**Data set: lattice parameters c of crystals with the wurtzite structure**

The table below gives calculated lattice parameters c for 11 crystals with the wurtzite structure, obtained with SevenNet-l3i5+D3(BJ) as implemented in SevenNet. The mean atomic mass is not a calculated result. It follows directly from the chemical formula.

<table>
<tr><th>crystal</th><th>mean atomic mass (u)</th><th>c (Å)</th></tr>
<tr><td>InSb</td><td>118</td><td>7.58</td></tr>
<tr><td>GaSb</td><td>96</td><td>7.07</td></tr>
<tr><td>BN</td><td>12</td><td>4.20</td></tr>
<tr><td>GaP</td><td>50</td><td>6.33</td></tr>
<tr><td>CuH</td><td>32</td><td>4.36</td></tr>
<tr><td>GaN</td><td>42</td><td>5.21</td></tr>
<tr><td>AlP</td><td>29</td><td>6.31</td></tr>
<tr><td>AlSb</td><td>74</td><td>7.15</td></tr>
<tr><td>SnC</td><td>65</td><td>5.80</td></tr>
<tr><td>AlN</td><td>20</td><td>4.97</td></tr>
<tr><td>ZnS</td><td>49</td><td>6.24</td></tr>
</table>

InSb has the largest lattice parameter c of all entries, at 7.58 Å. At the other end is BN, with 4.20 Å. In most cases, the entries with a higher mean atomic mass are also those with a larger lattice parameter c. The trend does not hold for GaN and AlP. Although GaN has the higher mean atomic mass of the two (42 u versus 29 u), its lattice parameter c of 5.21 Å is smaller than that of AlP (6.31 Å). For BN 4.20 Å, AlN 4.97 Å, GaN 5.21 Å, the lattice parameter c increases without interruption as the changing element moves down its group. Taking only the 3 crystals that contain antimony, the mean lattice parameter c comes to 7.27 Å. The other crystals give a mean of 5.43 Å.